Results for crystals of space group P4/mmm that contain selenium: mean nearest-neighbour distance and formation energy

For 14 crystals of space group P4/mmm that contain selenium, the table gives the mean nearest-neighbour distance and formation energy calculated with PBE in VASP. The column for mean atomic mass is derived from the formula alone.

| crystal | mean atomic mass (u) | mean nearest-neighbour distance (Å) | formation energy (eV/atom) |
|---|---|---|---|
| Li2ZnSeO | 34.8 | 2.163 | -1.3161 |
| Zn6TeSe2S3 | 64.5 | 2.586 | -0.3503 |
| NaSc2AgSe4 | 67.1 | 2.759 | -1.1619 |
| Hf2SeSF4 | 68.0 | 2.178 | -2.7525 |
| TiPbSeO2 | 73.2 | 2.297 | -1.5986 |
| SrTi2SnSe6 | 77.6 | 2.708 | -0.8878 |
| Ag3SeS2 | 77.8 | 2.872 | 0.2987 |
| NaSc2AgTe2Se2 | 79.2 | 2.865 | -0.9686 |
| KTi2BiSe6 | 81.8 | 2.694 | -0.7101 |
| NaSc2AgTe3Se | 85.3 | 2.948 | -0.8922 |
| Sn2Pb2SeS3 | 103.4 | 2.991 | -0.4521 |
| CuPbSe2 | 107.2 | 2.820 | -0.0852 |
| InTlSeS | 107.6 | 2.925 | -0.3088 |
| GePbSe2 | 109.4 | 2.990 | -0.3182 |

Mean nearest-neighbour distance ranges from 2.163 Å for Li2ZnSeO to 2.991 Å for Sn2Pb2SeS3. The table shows a tendency for a higher mean atomic mass to go along with a larger mean nearest-neighbour distance. One exception is Hf2SeSF4: its mean atomic mass is higher than that of Zn6TeSe2S3 (68.0 u against 64.5 u), yet its mean nearest-neighbour distance is smaller (2.178 Å against 2.586 Å). Close in mean atomic mass (67.1 u and 68.0 u), NaSc2AgSe4 and Hf2SeSF4 are clearly apart in mean nearest-neighbour distance (2.759 Å and 2.178 Å).